Values of lattice parameter a, elastic constant C12 and elastic constant C33 across crystals of space group P6_3/mcm

The table below holds the lattice parameter a, elastic constant C12 and elastic constant C33 of 7 crystals of space group P6_3/mcm, obtained from r2SCAN calculations performed in the unnamed code.

```
crystal	a (Å)	C12 (GPa)	C33 (GPa)
Ba3P	8.2073	5	35
Ba3O	7.6360	9	35
Ba3C	7.8374	5	50
Ba3N	7.7756	7	50
Lu5Sn3	8.7144	51	125
Th5Sn3	9.4516	66	137
Zr5Sn3	8.5172	101	213
```

Th5Sn3 has the largest lattice parameter a in the table at 9.4516 Å, while Ba3O has the smallest at 7.6360 Å. Crystals with a higher elastic constant C33 tend to have a larger lattice parameter a as well.

The trend does not hold for Ba3N and Ba3P. Although the elastic constant C33 of Ba3N is higher (50 GPa versus 35 GPa), its lattice parameter a, 7.7756 Å, is smaller than that of Ba3P, 8.2073 Å. Crystals that contain tin, 3 in number, average 8.8944 Å in lattice parameter a, while the rest average 7.8641 Å.